The following table holds the density and maximum zone-centre phonon frequency without LO shift of 6 crystals that contain sulfur. All values come from calculations with rev-vdW-DF2 in VASP.

```
crystal    structure  density (g/cm³)  max. phonon at Γ, no LO shift (cm⁻¹)
Li2C2SN2O         Pm            1.575                                2241.9
P2S3            Pnma            2.629                                 497.5
MoSnS4         P-6m2            4.747                                 418.6
MoS2             R3m            4.985                                 456.7
SnSeS         P6_3mc            5.130                                 310.2
WMoTeS3           Pm            6.972                                 418.7
```

In most cases a higher density comes with a lower maximum zone-centre phonon frequency without LO shift. A case that does not fit is the comparison of MoS2 (density 4.985 g/cm³, maximum zone-centre phonon frequency without LO shift 456.7 cm⁻¹) with MoSnS4 (density 4.747 g/cm³, maximum zone-centre phonon frequency without LO shift 418.6 cm⁻¹), where the higher density is accompanied by a higher maximum zone-centre phonon frequency without LO shift.